### Debye temperature, mean nearest-neighbour distance and density of crystals of four elements

Here 13 crystals of four elements are set side by side by their Debye temperature, mean nearest-neighbour distance and density. Every value was computed with PET-MAD-S 1.6 using UPET.

| crystal | structure | elastic Debye temperature (K) | mean nearest-neighbour distance (Å) | density (g/cm³) |
|---|---|---|---|---|
| AlGa2InS6 | R3 | 344.57 | 2.40 | 4.2 |
| Rb12IBr10Cl | C2/m | 172.25 | 3.54 | 3.8 |
| Na2LiBi3S6 | P2/m | 293.60 | 2.72 | 5.4 |
| HfTa2WC4 | R3m | 477.39 | 2.22 | 14.3 |
| Al6Sb2As3P | P31m | 354.46 | 2.47 | 3.7 |
| ThLaW2B8 | Amm2 | 607.79 | 2.05 | 10.1 |
| Na2Mg2CS | P4mm | 451.28 | 2.46 | 2.1 |
| ZnGaAgSe3 | Cm | 223.35 | 2.45 | 5.5 |
| Ga6Sb3As2P | Pm | 296.32 | 2.48 | 5.3 |
| Sr4AlIn3Sn4 | P3m1 | 219.88 | 3.04 | 5.4 |
| SrLa2P2Cl2 | Cc | 243.34 | 2.88 | 4.4 |
| YRe2GeC | Cmcm | 324.96 | 2.21 | 11.4 |
| In4SbAsP2 | Pmm2 | 241.42 | 2.62 | 5.2 |

The Debye temperature and the mean nearest-neighbour distance tend to pull in opposite directions: where the Debye temperature is higher, the mean nearest-neighbour distance is usually smaller. The trend does not always hold. Na2LiBi3S6 has a higher Debye temperature than ZnGaAgSe3 (293.60 K against 223.35 K), yet its mean nearest-neighbour distance is larger: 2.72 Å compared with 2.45 Å.

Averaged over the 3 crystals that contain carbon, the Debye temperature comes to 417.88 K. The remaining crystals average 299.70 K. The highest Debye temperature in the table belongs to ThLaW2B8, at 607.79 K, while Rb12IBr10Cl sits at the other end with 172.25 K.